The Debye temperature, Poisson's ratio, longitudinal speed of sound and formation energy shown here were calculated for 6 crystals of three elements with VASP at the r2SCAN level.

| crystal | elastic Debye temperature (K) | Poisson's ratio | longitudinal speed of sound (km/s) | formation energy (eV/atom) |
|---|---|---|---|---|
| GaIn3N4 (Cm) | 424.9 | 0.31 | 5.926 | -0.2321 |
| LaYO3 (P3m1) | 338.5 | 0.37 | 5.473 | -3.7917 |
| GaIn2P3 (P3m1) | 339.4 | 0.27 | 5.288 | -0.3847 |
| Ge4TeSe3 (Cmmm) | 327.2 | 0.19 | 4.583 | -0.0896 |
| In4Sb3P (P-43m) | 221.5 | 0.28 | 3.882 | -0.2408 |
| Cd2TeS (I-42d) | 184.5 | 0.36 | 3.632 | -0.6597 |

No crystal in the table exceeds the formation energy of Ge4TeSe3, -0.0896 eV/atom, and none falls below that of LaYO3, -3.7917 eV/atom. Crystals with higher Poisson's ratios mostly have lower formation energies. The trend does not always hold. GaIn3N4 has a higher Poisson's ratio than GaIn2P3 (0.31 against 0.27), yet its formation energy is higher: -0.2321 eV/atom compared with -0.3847 eV/atom. The mean formation energy is -0.2859 eV/atom among the 3 crystals that contain indium and -1.5137 eV/atom among the others.